# Crystals that contain oxygen, calculated effective hole mass and band gap

The table lists effective hole mass and band gap for 8 crystals that contain oxygen. All values were calculated with v2-sregTM in VASP 6.6.1. The geometries used here come from a prior r2SCAN relaxation.

```
crystal            hole mass (mₑ)  band gap (eV)
Nb2MoO8 (Cmm2)               2.29           1.41
HfSnO3 (R3m)                 0.88           2.78
V2MoO8 (Cmm2)                1.96           0.92
Ta2MoO8 (Cmm2)               2.41           1.39
YGaO3 (R3c)                  2.33           4.18
Ba2TaAsO6 (Fm-3m)            0.34           2.38
HfGeO3 (R3m)                 1.44           3.67
ZnIn2SnO6 (R3)               1.97           1.50
```

YGaO3 has the largest band gap in the table, at 4.18 eV. V2MoO8 has the smallest, at 0.92 eV. The effective hole mass does not follow the band gap in any clear way in these data. Consider V2MoO8 0.92 eV, Nb2MoO8 1.41 eV, Ta2MoO8 1.39 eV. Only one element differs, moving down a group, but the band gap goes up and down.